# Palladium vacancies and their calculated maximum shift of a host atom, outward shift of the neighbours and defect formation energy

For 12 palladium vacancies, the maximum shift of a host atom, outward shift of the neighbours and defect formation energy were computed at the r2SCAN level with the unnamed plane-wave code. The results are collected in the table.

```
crystal     crystal structure                                                      defect  max. shift of a host atom (Å)  mean outward shift of neighbours (Å)  defect formation energy (eV)
PdSe2                    Pa-3                                Pd vacancy, cell of 23 atoms                          0.065                                 0.047                          0.71
Mg4Pd3                    R-3                                Pd vacancy, cell of 27 atoms                          0.191                                 0.004                          0.18
La3Pd4                    R-3                  Pd vacancy (site 1 of 3), cell of 27 atoms                          0.092                                −0.002                          1.44
ThPd3                P6_3/mmc                  Pd vacancy (site 1 of 2), cell of 31 atoms                          0.135                                −0.016                          1.88
CuPd7                   Fm-3m                Pd vacancy (next to 12 Pd), cell of 31 atoms                          0.049                                −0.049                          1.22
FeNi4Pd2Pt               P4mm                                Pd vacancy, cell of 31 atoms                          0.134                                −0.056                          1.34
PdPt                   P4/mmm                                Pd vacancy, cell of 31 atoms                          0.100                                −0.063                          0.87
CaNbPd6                P4/mmm        Pd vacancy (next to 4 Nb and 8 Pd), cell of 31 atoms                          0.099                                −0.063                          1.88
Pd2PtIrSi4                 Pm  Pd vacancy (next to 2 Pd, 2 Pt and 6 Si), cell of 31 atoms                          0.195                                −0.072                          2.12
Pd2Si                    Pnma                  Pd vacancy (4-fold site), cell of 23 atoms                          0.255                                −0.076                          1.70
NiPd2PtSi4                 Pm  Pd vacancy (next to 2 Pd, 2 Pt and 6 Si), cell of 31 atoms                          0.260                                −0.078                          2.15
PdPtSiGe               Pmc2_1                                Pd vacancy, cell of 31 atoms                          0.251                                −0.089                          1.67
```

Among the crystals listed, the Pd vacancy in PdSe2 has the largest outward shift of the neighbours, at 0.047 Å, and the Pd vacancy in PdPtSiGe the smallest, at −0.089 Å. Crystals with a larger outward shift of the neighbours tend to have a smaller maximum shift of a host atom.

This tendency is not followed by the Pd vacancy in Mg4Pd3 and the Pd vacancy in CaNbPd6. Although the Pd vacancy in Mg4Pd3 has the larger outward shift of the neighbours (0.004 Å against −0.063 Å), its maximum shift of a host atom is larger (0.191 Å against 0.099 Å). For the 4 crystals that contain silicon, the outward shift of the neighbours averages −0.079 Å, whereas the remaining crystals average −0.025 Å.